Crystals of space group I-43m: band gap and lattice parameter a

Calculated with HSE06 in VASP, the band gap and lattice parameter a of 6 crystals of space group I-43m are set out below. The mean atomic mass is not a calculated result but follows from the formula.

| crystal | mean atomic mass (u) | band gap (eV) | a (Å) |
|---|---|---|---|
| Na3PSe4 | 52.0 | 2.213 | 7.3254 |
| Na3AsSe4 | 57.5 | 1.651 | 7.3880 |
| Na3SbSe4 | 63.3 | 2.089 | 7.5056 |
| Li3NbO4 | 22.2 | 5.653 | 8.3845 |
| Li3TaO4 | 33.2 | 6.077 | 8.4092 |
| Li3BiO4 | 36.7 | 2.865 | 8.6677 |

The largest lattice parameter a in the table belongs to Li3BiO4, at 8.6677 Å, and the smallest to Na3PSe4, at 7.3254 Å. On the whole, a larger band gap goes with a larger lattice parameter a. Compare Na3PSe4 with Na3AsSe4: the band gap is 2.213 eV for Na3PSe4 and 1.651 eV for Na3AsSe4, so larger for Na3PSe4, whereas the lattice parameter a of Na3PSe4, 7.3254 Å, is smaller than that of Na3AsSe4, 7.3880 Å. In the series Na3PSe4 7.3254 Å, Na3AsSe4 7.3880 Å, Na3SbSe4 7.5056 Å, the lattice parameter a rises at each step down the group.